Films with (100) faces: net spin moment per atom, work function and mean nearest-neighbour distance

Using SIESTA and PBE, the net spin moment per atom, work function and mean nearest-neighbour distance were calculated for 6 films with (100) faces, as listed in the table below.

```
crystal       crystal structure                    film  net moment per atom (μB)  work function (eV)  mean nearest-neighbour distance (Å)
AlCo2Ni(100)             I4/mmm                   3.6 Å                     0.885               4.186                               2.3933
V2SeO3(100)                   –  9 Å, Se at the surface                     0.364               5.347                               1.9506
CoCu2(100)               I4/mmm                   3.7 Å                     0.598               4.111                               2.4005
VO2(100)               P4_2/mnm                  11.3 Å                     0.333               5.690                               1.8571
VPt3(100)                I4/mmm                   5.8 Å                     0.403               4.700                               2.7024
V2SO3(100)                    –   9 Å, S at the surface                     0.334               5.884                               1.9221
```

The work function mostly falls as the net spin moment per atom rises. AlCo2Ni(100) and CoCu2(100) go against this: AlCo2Ni(100) has a net spin moment per atom of 0.885 μB and CoCu2(100) one of 0.598 μB, but the work function is 4.186 eV for AlCo2Ni(100) and 4.111 eV for CoCu2(100), so that of AlCo2Ni(100) is larger.